## Films that contain aluminium: density of states near the Fermi level and work function

Below are the calculated density of states near the Fermi level and work function of 10 films that contain aluminium. All values were obtained with PBE in PySCF. The geometries used here had been relaxed with PBEsol.

```json
[
  {"crystal": "Al5Cu7Sn2(11-20)", "crystal structure": "–", "film": "10 Å, Sn at the surface", "DOS within 0.2 eV of the Fermi level (states/eV per atom)": 0.22, "work function (eV)": 4.22},
  {"crystal": "AlAs(11-20)", "crystal structure": "–", "film": "9 Å, As at the surface", "DOS within 0.2 eV of the Fermi level (states/eV per atom)": 0.25, "work function (eV)": 5.19},
  {"crystal": "Al5Sb2As3(11-20)", "crystal structure": "–", "film": "9 Å, Sb at the surface", "DOS within 0.2 eV of the Fermi level (states/eV per atom)": 0.27, "work function (eV)": 4.93},
  {"crystal": "AlCu(11-20)", "crystal structure": "–", "film": "10 Å, Al at the surface", "DOS within 0.2 eV of the Fermi level (states/eV per atom)": 0.29, "work function (eV)": 4.03},
  {"crystal": "Al6Ag(11-20)", "crystal structure": "R-3", "film": "3.8 Å", "DOS within 0.2 eV of the Fermi level (states/eV per atom)": 0.36, "work function (eV)": 4.50},
  {"crystal": "Al2In4Au3(111)", "crystal structure": "–", "film": "11 Å, Al at the surface", "DOS within 0.2 eV of the Fermi level (states/eV per atom)": 0.38, "work function (eV)": 4.21},
  {"crystal": "Al3Rh(111)", "crystal structure": "Cu3Au type", "film": "8.9 Å", "DOS within 0.2 eV of the Fermi level (states/eV per atom)": 0.40, "work function (eV)": 4.42},
  {"crystal": "AlPt4Si3(100)", "crystal structure": "–", "film": "11 Å, Al at the surface", "DOS within 0.2 eV of the Fermi level (states/eV per atom)": 0.45, "work function (eV)": 4.25},
  {"crystal": "Al4Cu(001)", "crystal structure": "I4/m", "film": "5.9 Å", "DOS within 0.2 eV of the Fermi level (states/eV per atom)": 0.55, "work function (eV)": 4.44},
  {"crystal": "TaAlGe(0001)", "crystal structure": "–", "film": "9 Å, Al at the surface", "DOS within 0.2 eV of the Fermi level (states/eV per atom)": 0.62, "work function (eV)": 4.38}
]
```

Sorting by the density of states near the Fermi level does not bring the work function into any recognizable order.